**Computed volume per atom and band gap for crystals of space group Pmm2**

The table below lists volume per atom and band gap for 11 crystals of space group Pmm2, calculated with TPSS in VASP. The average atomic mass column is taken from the chemical formula, not computed.

```
crystal	volume per atom (Å³)	mean atomic mass (u)	band gap (eV)
Al7GaN8	10.68	23.17	3.168
BaSrZrTiO6	13.68	46.00	2.491
Ba2NbAlO6	13.09	49.05	0.259
Nb4CN3	10.82	53.21	0.000
GaIn7N8	15.42	61.59	0.000
VWC2	9.87	64.70	0.000
Zn4TeSeS2	22.59	66.53	1.316
In4AsN3	18.58	72.03	0.000
GaInSbAs	29.31	95.31	0.000
BaPbPBr	46.25	113.85	0.272
PtIrW2	15.00	188.75	0.000
```

The largest volume per atom in the table belongs to BaPbPBr (46.25 Å³), the smallest to VWC2 (9.87 Å³). There is a positive tendency between mean atomic mass and volume per atom. Where the mean atomic mass is higher, the volume per atom is mostly larger too. VWC2 and BaSrZrTiO6 do not fit the tendency. The mean atomic mass of VWC2 is higher (64.70 u against 46.00 u), while its volume per atom is smaller (9.87 Å³ against 13.68 Å³).